The following table gives calculated values for the formation energy and density of states near the Fermi level of 14 crystals of four elements. The calculations were carried out in VASP with PBE. The column of mean atomic masses requires no calculation of this kind, since it is determined by the formula alone.

| crystal | structure | formation energy (eV/atom) | mean atomic mass (u) | DOS within 0.2 eV of the Fermi level (states/eV per atom) |
|---|---|---|---|---|
| TiAl2Ru2W | Imm2 | -0.2427 | 81.30 | 1.23 |
| Mn6GaPbC2 | P4/mmm | 0.0079 | 63.06 | 0.77 |
| Zr3Co3Si2Ge | P-62m | -0.7441 | 64.36 | 0.69 |
| Mn3Ni3AsP2 | P-6 | -0.4668 | 53.08 | 0.68 |
| TiVMoN3 | P3m1 | -0.9655 | 39.46 | 0.54 |
| CuGe3Se3S | R3m | -0.1564 | 68.80 | 0.45 |
| BaCaV2O6 | P4/mmm | -2.6906 | 37.53 | 0.34 |
| In2CuAg4Pd | Pmm2 | -0.0945 | 103.89 | 0.33 |
| Na2Zn2AgAu | P-6m2 | -0.1183 | 80.26 | 0.32 |
| TaMoCN | P3m1 | -0.4409 | 75.73 | 0.28 |
| Ba2TaNbO6 | P4/mmm | -2.9013 | 64.45 | 0.25 |
| In2CdSiO6 | P4/mmm | -0.9476 | 46.61 | 0.20 |
| Na2Sb2S3O3 | R3 | -0.8125 | 43.37 | 0.16 |
| InAuTeS | R3m | -0.1965 | 117.86 | 0.08 |

The formation energy ranges from -2.9013 eV/atom for Ba2TaNbO6 to 0.0079 eV/atom for Mn6GaPbC2. In most cases, a crystal whose mean atomic mass is higher also has a formation energy that is higher. Not every crystal fits this picture. For TiAl2Ru2W the mean atomic mass is 81.30 u, which is higher than the 63.06 u of Mn6GaPbC2, but for Mn6GaPbC2 the formation energy is 0.0079 eV/atom, and that of TiAl2Ru2W, -0.2427 eV/atom, is lower. For Zr3Co3Si2Ge the mean atomic mass is 64.36 u and for Ba2TaNbO6 it is 64.45 u, almost the same value. The formation energy, on the other hand, is -0.7441 eV/atom for Zr3Co3Si2Ge and -2.9013 eV/atom for Ba2TaNbO6. Averaged over the 4 crystals that contain oxygen, the formation energy comes to -1.8380 eV/atom, compared with -0.3418 eV/atom for the others.